### Calculated elastic constant C33, density and longitudinal speed of sound of crystals that contain cobalt

For 16 crystals that contain cobalt, we calculated the elastic constant C33, density and longitudinal speed of sound with MACE-MPA-0, using MACE, and the results are collected in the table below.

| crystal | structure | C33 (GPa) | density (g/cm³) | longitudinal speed of sound (km/s) |
|---|---|---|---|---|
| InFeCo2 | P4/mmm | 159.60 | 8.89 | 5.243 |
| CoNiPt | P3m1 | 346.24 | 13.36 | 5.109 |
| GaCo4Ni3 | P4/mmm | 227.93 | 8.87 | 5.844 |
| Al6Co5Rh | P4/mmm | 299.65 | 6.49 | 7.249 |
| TiCo6Mo | P-6m2 | 348.42 | 8.87 | 5.980 |
| Fe2Co2Ni | R3m | 330.06 | 8.36 | 5.147 |
| Co4Ir | I4/mmm | 299.62 | 12.05 | 5.628 |
| Co3NiRu3 | R3m | 396.34 | 10.22 | 6.285 |
| TiAl3Co3W | R-3m | 312.32 | 7.72 | 5.698 |
| Ti2Al3Co | P4mm | 150.83 | 4.40 | 6.807 |
| CoPt3Si4 | I4mm | 415.17 | 11.42 | 5.131 |
| FeCoNi | P3m1 | 309.94 | 8.49 | 5.429 |
| AlCo2Cu | P-6m2 | 288.36 | 7.37 | 5.594 |
| Ta4CoRuMo2 | R-3m | 412.20 | 14.00 | 5.522 |
| FeCo2Pt2 | I4/mmm | 221.12 | 14.17 | 4.579 |
| Al4CoRh | P4/mmm | 307.82 | 4.74 | 6.857 |

The density ranges from 4.40 g/cm³ for Ti2Al3Co up to 14.17 g/cm³ for FeCo2Pt2. The density and the longitudinal speed of sound largely run against each other, so a higher density mostly comes with a lower longitudinal speed of sound.

An exception is Co4Ir: its density is higher than that of Fe2Co2Ni (12.05 g/cm³ against 8.36 g/cm³), yet its longitudinal speed of sound is higher (5.628 km/s against 5.147 km/s). The same kind of exception also appears for Co3NiRu3 and AlCo2Cu, where the higher density belongs to Co3NiRu3 (10.22 g/cm³ against 7.37 g/cm³) and yet the longitudinal speed of sound of Co3NiRu3 is higher, at 6.285 km/s compared with 5.594 km/s for AlCo2Cu.